For 13 point defects in crystals that contain magnesium, the maximum gap near the Fermi level, change in volume per atom and distance to the site's neighbours were obtained from r2SCAN calculations carried out with VASP 6.6.1, and the results are collected in the following table.

\begin{tabular}{lrrrrr}
\hline
crystal & crystal structure & defect & max. gap near the Fermi level (eV) & change in volume (\%) & mean distance to neighbours (Å) \\
\hline
MgSnB2O6 & R-3 & 12.5\% Si & 3.963 & 2.6 & 1.614 \\
Mg4SiSnO8 & F-43m & 12.5\% P & 0.370 & 12.1 & 2.112 \\
Na2MgC2O6 & R-3 & Ga-doped, cell of 44 atoms & 5.057 & 3.9 & 1.752 \\
BaMg2Bi2 & P-3m1 & 25\% Sn & 0.563 & -0.4 & 2.953 \\
MgZn2CdO4 & R3m & In-doped, cell of 32 atoms & 0.718 & 0.3 & 2.092 \\
Mg2InAgTe4 & I-42m & Ga-doped, cell of 32 atoms & 1.640 & -1.3 & 2.653 \\
MgZnSe2 & R-3m & Li-doped, cell of 28 atoms & 1.172 & 0.3 & 2.744 \\
Mg3P2 & Pn-3m & 12.5\% Se & 0.801 & 1.3 & 2.755 \\
MgSn2Se2S & P-3m1 & N-doped, cell of 24 atoms & 0.310 & -1.3 & 2.791 \\
Mg2Zn2Se3S & P3m1 & 25\% Al & 1.314 & 1.5 & 2.456 \\
Mg2Si & antifluorite & Ge-doped, cell of 24 atoms & 0.374 & 0.1 & 2.746 \\
MgZnO2 & P3m1 & 5.56\% Cl & 1.787 & 3.7 & 2.468 \\
MgSc2S4 & spinel & Ti-doped, cell of 28 atoms & 1.182 & -1.0 & 2.519 \\
\hline
\end{tabular}

At the upper end of the range of distances to the site's neighbours stands BaMg2Bi2 with 25% Sn with 2.953 Å, and at the lower end MgSnB2O6 with 12.5% Si with 1.614 Å. A larger change in volume per atom is usually accompanied by a smaller distance to the site's neighbours in this table. Not every crystal fits. Mg3P2 with 12.5% Se has a larger change in volume per atom than Ti-doped MgSc2S4 (1.3 % against -1.0 %), but a larger distance to the site's neighbours (2.755 Å against 2.519 Å).